Below are calculated density of states near the Fermi level and work function for 11 films that contain nickel. Method: r2SCAN, program: the unnamed code. Before these calculations, the structures had been relaxed with LDA.

```
crystal          crystal structure                    film  DOS within 0.2 eV of the Fermi level (states/eV per atom)  work function (eV)
Co2Ni2Pd(110)                 I4mm                   7.1 Å                                                      0.873                4.73
Co2NiPt3(11-20)                  –  8 Å, Ni at the surface                                                      0.912                4.76
NiPdGe2(010)                Pmc2_1                  11.9 Å                                                      0.420                4.28
TiCoNiSi6(100)                I4mm                   7.2 Å                                                      0.348                4.76
NiAuSn8(010)                  C222                  17.1 Å                                                      0.402                4.16
NiSiAs(110)           half-Heusler                   9.9 Å                                                      0.427                4.80
Ni3Sn2Sb2(001)                C2/m                   5.0 Å                                                      0.556                4.59
NiGe(100)                     Pnma                  10.5 Å                                                      0.398                4.74
NiCu3(11-20)                  R-3m                   4.9 Å                                                      0.688                4.40
CoNi2O3(001)                  Immm                   8.9 Å                                                      0.720                4.74
NiPdSi2(010)                P2_1/m                   6.7 Å                                                      0.380                4.73
```

The density of states near the Fermi level runs from 0.348 states/eV per atom for TiCoNiSi6(100) up to 0.912 states/eV per atom for Co2NiPt3(11-20). I don't see any clear relation between density of states near the Fermi level and work function in this table. The 4 crystals that contain cobalt have a mean density of states near the Fermi level of 0.713 states/eV per atom, the others one of 0.467 states/eV per atom.